**Calculated minimum optical phonon frequency, volume per atom and lattice parameter c of crystals of space group R3c that contain oxygen**

For 9 crystals of space group R3c that contain oxygen, the table gives the minimum optical phonon frequency, volume per atom and lattice parameter c obtained from rigid-ion Morse calculations in LAMMPS 22 Jul 2025. The mean atomic mass is not a calculated result but follows from the formula.

```
crystal  min. optical phonon at Γ (cm⁻¹)  volume per atom (Å³)   c (Å)  mean atomic mass (u)
CrFeO3                               224                 9.668  13.513                 31.17
MgTiO3                               211                10.286  13.634                 24.03
MgSiO3                               200                 8.896  12.722                 20.08
MgSnO3                               186                11.225  14.206                 38.20
ZnSiO3                               169                 8.852  12.918                 28.29
NiSnO3                               145                11.069  14.196                 45.08
ZrMnO3                               139                12.358  14.501                 38.83
MnSnO3                               132                11.808  14.181                 44.33
ZrZnO3                               120                11.540  14.446                 40.92
```

The minimum optical phonon frequency ranges from 120 cm⁻¹ for ZrZnO3 to 224 cm⁻¹ for CrFeO3. Taken over the whole table, a lower minimum optical phonon frequency is mostly found together with a higher mean atomic mass. Compare CrFeO3 and MgSiO3. Although the mean atomic mass of CrFeO3 is higher (31.17 u against 20.08 u), its minimum optical phonon frequency (224 cm⁻¹) is higher than the 200 cm⁻¹ of MgSiO3. Also at odds with the tendency are NiSnO3 and ZrZnO3. With 45.08 u against 40.92 u, NiSnO3 has the higher mean atomic mass, while its minimum optical phonon frequency is higher (145 cm⁻¹ compared with 120 cm⁻¹ for ZrZnO3).